Here we look at 14 point defects in crystals that contain oxygen. For each one, the maximum gap near the Fermi level and defect formation energy were computed with r2SCAN, using VASP, and the results are collected in the table.

| crystal | crystal structure | defect | max. gap near the Fermi level (eV) | defect formation energy (eV) |
|---|---|---|---|---|
| HfTiO4 | P2_12_12 | O vacancy (next to 2 Hf and 1 Ti), cell of 23 atoms | 2.6 | 6.640 |
| TaNbO5 | Immm | Cu interstitial, cell of 29 atoms | 0.7 | 2.091 |
| InBO3 | R-3c | In vacancy, cell of 39 atoms | 3.3 | 10.553 |
| HfNb2O6 | P4_2/mnm | Hf vacancy, cell of 35 atoms | 2.2 | 4.651 |
| Mg4SiSnO8 | F-43m | O vacancy (next to 1 Si), cell of 27 atoms | 1.8 | 6.692 |
| SrTa2O6 | P4/mmm | Sr vacancy, cell of 35 atoms | 2.9 | 10.038 |
| BaY2O4 | spinel | O vacancy, cell of 27 atoms | 2.8 | 6.751 |
| Mg3Zn2O5 | I4/mmm | Zn-on-Mg antisite (site 2 of 2), cell of 50 atoms | 2.8 | 2.920 |
| K6Si2O7 | P2_1/c | H interstitial, cell of 31 atoms | 3.3 | 2.246 |
| Al3InO6 | R3 | O vacancy (4-fold site), cell of 39 atoms | 3.2 | 5.230 |
| BaCaTi2O6 | Amm2 | Ti vacancy, cell of 29 atoms | 2.0 | 12.806 |
| SiGe3O8 | C2/m | Ge-on-Si antisite, cell of 48 atoms | 3.2 | 3.141 |
| LaOF | R-3m | F vacancy, cell of 23 atoms | 3.0 | 6.727 |
| Li2SiO3 | Cmc2_1 | Li vacancy, cell of 47 atoms | 5.9 | 5.760 |

Knowing the defect formation energy of a crystal in this table tells you little about its maximum gap near the Fermi level.

These are neutral defects. Their energies are for exchanging atoms with the pure elements.